This page collects calculated density, mean nearest-neighbour distance and formation energy for 11 crystals of space group Cm that contain tin. The calculations used PBE as implemented in the unnamed plane-wave code. The column for mean atomic mass is taken from the formula of each crystal rather than calculated.

\begin{tabular}{lrrrr}
\hline
crystal & mean atomic mass (u) & density (g/cm³) & mean nearest-neighbour distance (Å) & formation energy (eV/atom) \\
\hline
SiGe2Sn3N8 & 45.82 & 6.53 & 1.981 & 0.1220 \\
SiGe3Sn2 & 80.57 & 4.95 & 2.525 & 0.0604 \\
MgSnBi2O6 & 65.70 & 7.54 & 2.049 & -1.5638 \\
Zn4CdSnO6 & 49.05 & 5.84 & 2.030 & -1.2272 \\
Ge2Sn5C5 & 66.57 & 5.86 & 1.984 & 0.8169 \\
NaSn2HO5 & 37.93 & 4.60 & 1.840 & -1.3685 \\
ZnSnO3 & 46.42 & 5.86 & 1.988 & -1.3489 \\
ZrHf2SnO8 & 57.91 & 6.68 & 2.073 & -2.9673 \\
Ge2SnTe2S & 91.87 & 5.52 & 2.720 & -0.1878 \\
Zn2SiSnO6 & 37.35 & 5.00 & 1.886 & -1.6873 \\
Ge3Sn & 84.15 & 5.19 & 2.540 & 0.0354 \\
\hline
\end{tabular}

The density and the formation energy show no clear relation in this table. SiGe3Sn2 and Zn2SiSnO6 have nearly the same density (4.95 g/cm³ and 5.00 g/cm³) but clearly different formation energies (0.0604 eV/atom and -1.6873 eV/atom).